The surface energy and mean nearest-neighbour distance shown here for 11 films with (110) faces were obtained by calculation, with rigid-ion Morse as the method and LAMMPS 22 Jul 2025 as the program.

| crystal | crystal structure | film | surface energy (J/m²) | mean nearest-neighbour distance (Å) |
|---|---|---|---|---|
| ZrTiO4(110) | Pmc2_1 | 10.7 Å | 0.8 | 1.896 |
| Mg3ZnO4(110) | P4/mmm | 6.4 Å | 1.1 | 2.096 |
| CaO(110) | rock salt | 8.6 Å | 1.5 | 2.350 |
| ZrO2(110) | P2_1/c | 10.9 Å | 2.4 | 2.094 |
| SnO2(110) | I4_1/amd | 7.1 Å | 2.4 | 1.963 |
| Sc2Si2O7(110) | C2/m | 15.2 Å | 1.2 | 1.692 |
| NiO(110) | rock salt | 7.4 Å | 2.1 | 2.038 |
| GeO2(110) | rutile | 6.3 Å | 1.8 | 1.789 |
| SnSiO4(110) | I4_1/amd | 7.0 Å | 2.1 | 1.695 |
| Li2O(110) | antifluorite | 14.7 Å | 0.9 | 1.984 |
| MgO(110) | rock salt | 15.0 Å | 2.0 | 2.085 |

In this set, the mean nearest-neighbour distance does not follow the surface energy in any recognisable way.